**Crystals that contain zirconium: elastic constant C12, transverse speed of sound and Poisson's ratio**

The table covers 14 crystals that contain zirconium. For each one it lists the elastic constant C12, transverse speed of sound and Poisson's ratio, as calculated in MACE with MACE-MPA-0.

| crystal | structure | C12 (GPa) | transverse speed of sound (km/s) | Poisson's ratio |
|---|---|---|---|---|
| ZrN | NiAs type | 112 | 4.4 | 0.248 |
| ZrN | rock salt | 134 | 4.2 | 0.283 |
| ZrVN2 | R-3m | 154 | 3.8 | 0.307 |
| Ba2ZrHfO6 | Fm-3m | 85 | 3.6 | 0.254 |
| La4Zr2HfO12 | R-3 | 134 | 3.1 | 0.289 |
| ZrZnF6 | Fm-3m | 37 | 3.0 | 0.333 |
| ZrRu | CsCl type | 119 | 2.9 | 0.329 |
| ZrHfW2N4 | P-6m2 | 143 | 2.7 | 0.307 |
| Zr2Co3Os | R-3m | 144 | 2.4 | 0.355 |
| ZrNbPb2O6 | Fm-3m | 104 | 2.4 | 0.371 |
| Zr3Sn2Pb5O15 | R3m | 86 | 2.2 | 0.345 |
| ScZrAg6 | P-6m2 | 71 | 1.9 | 0.335 |
| ZrRh | CsCl type | 145 | 1.9 | 0.409 |
| MgZrBi2 | R-3m | 27 | 1.6 | 0.327 |

The transverse speed of sound runs from 1.6 km/s for MgZrBi2 up to 4.4 km/s for ZrN (NiAs type). Here transverse speed of sound and Poisson's ratio tend to go in opposite directions: where the transverse speed of sound is higher, the Poisson's ratio is mostly lower. Zr2Co3Os and MgZrBi2 run against this: Zr2Co3Os has the higher transverse speed of sound (2.4 km/s against 1.6 km/s), yet its Poisson's ratio is higher (0.355 against 0.327). It helps to group the crystals. Those that contain nitrogen, 4 in all, have a mean transverse speed of sound of 3.8 km/s, while the others come to 2.5 km/s.